**Calculated density and density of states near the Fermi level for crystals of space group Pmm2**

Below are the calculated density and density of states near the Fermi level of 8 crystals of space group Pmm2. The calculations used LDA as implemented in CP2K 2026.2.

| crystal | density (g/cm³) | DOS within 0.2 eV of the Fermi level (states/eV per atom) |
|---|---|---|
| Ni3Cu3Sn2 | 9.895 | 0.5 |
| NiCu5Sn2 | 9.638 | 0.3 |
| AlCu3Ag4 | 9.476 | 0.3 |
| ZrMoPCl | 6.427 | 0.5 |
| InBSbP | 5.588 | 0.4 |
| Al3GaSb4 | 4.875 | 0.6 |
| Si2GeC | 3.910 | 0.1 |
| TiAl3 | 3.487 | 0.6 |

In density, the table spans from TiAl3, at 3.487 g/cm³, up to Ni3Cu3Sn2, at 9.895 g/cm³. The density and the density of states near the Fermi level vary largely independently of one another across the table.